# Crystals that contain silicon, calculated elastic constant C12 and elastic constant C33

Calculations with SevenNet-l3i5 in SevenNet gave elastic constant C12 and elastic constant C33 for 12 crystals that contain silicon, as tabulated below.

| crystal | C12 (GPa) | C33 (GPa) |
|---|---|---|
| NaAlSi (P4/nmm) | 18 | 54 |
| Si2Sn3Pb3 (P3m1) | 33 | 63 |
| CoPdSi2Ge2 (R-3m) | 100 | 115 |
| AlTlSiO4 (P6_3) | 34 | 180 |
| TaSiC2 (P-4m2) | 116 | 243 |
| TiTaSiC (R3m) | 93 | 270 |
| NaYSi2O6 (P4/mmm) | 147 | 305 |
| PdPt2Si3 (P4mm) | 174 | 331 |
| ZnSiO3 (R3c) | 194 | 333 |
| CdCu2SiO4 (P-3m1) | 95 | 338 |
| Ru5Si4Ge (R-3m) | 225 | 338 |
| GeSiC2 (R3m) | 126 | 436 |

Values of elastic constant C12 range from 18 GPa for NaAlSi to 225 GPa for Ru5Si4Ge. Crystals with a higher elastic constant C12 mostly have a higher elastic constant C33 as well.

An exception: NaYSi2O6 has an elastic constant C12 of 147 GPa against 95 GPa for CdCu2SiO4, so the higher value, but an elastic constant C33 of 305 GPa against 338 GPa, which is lower. ZnSiO3 and GeSiC2 also break the tendency. ZnSiO3 has the higher elastic constant C12 of the two, 194 GPa against 126 GPa, but its elastic constant C33 of 333 GPa is lower than the 436 GPa of GeSiC2.

Not every crystal here is known to be makeable, since calculations of this kind do not show that. Some exist only on paper.